**Computed elastic constant C11, basal-plane phonon-limited resistivity at 300 K, elastic constant C13 and minimum optical phonon frequency for crystals of space group P4/mmm that contain iridium**

The elastic constant C11, basal-plane phonon-limited resistivity at 300 K, elastic constant C13 and minimum optical phonon frequency of 13 crystals of space group P4/mmm that contain iridium were calculated with PBEsol in the unnamed code, and the results are collected in the following table.

| crystal | C11 (GPa) | basal-plane phonon-limited resistivity at 300 K (μΩ cm) | C13 (GPa) | min. optical phonon at Γ (cm⁻¹) |
|---|---|---|---|---|
| NiIr3 | 637 | 7.23 | 249 | 108.7 |
| CuIr2W | 535 | 10.98 | 231 | 105.6 |
| TiIr2W | 534 | 18.41 | 213 | 92.3 |
| TaCo2Ir | 464 | 13.90 | 202 | 127.7 |
| AgIr2W | 461 | 13.11 | 188 | 99.9 |
| TaCuIr2 | 417 | 10.56 | 241 | 96.0 |
| TiAgIr2 | 373 | 24.94 | 203 | 101.3 |
| NbCu2Ir | 295 | 26.23 | 182 | 126.2 |
| NbAl2Ir | 291 | 15.94 | 143 | 97.1 |
| AlGaIr2 | 291 | 8.23 | 223 | 91.0 |
| Ti5Ir3 | 240 | 38.24 | 176 | 75.7 |
| TiAl5Ir | 233 | 19.37 | 85 | 142.4 |
| In2Ir | 179 | 11.03 | 85 | 88.8 |

Elastic constant C11 and elastic constant C13 are positively correlated in this set: crystals whose elastic constant C11 is higher mostly have a higher elastic constant C13. AgIr2W and AlGaIr2 run counter to this tendency. With 461 GPa, AgIr2W has a higher elastic constant C11 than AlGaIr2 with 291 GPa, but a lower elastic constant C13: 188 GPa compared with 223 GPa. The comparison of TiIr2W with TaCuIr2 also departs from the trend. Although the elastic constant C11 of TiIr2W is higher (534 GPa compared with 417 GPa), its elastic constant C13 of 213 GPa is lower than the 241 GPa found for TaCuIr2. Separating the 3 crystals that contain aluminium from the others gives mean elastic constants C13 of 150 GPa and 197 GPa, respectively.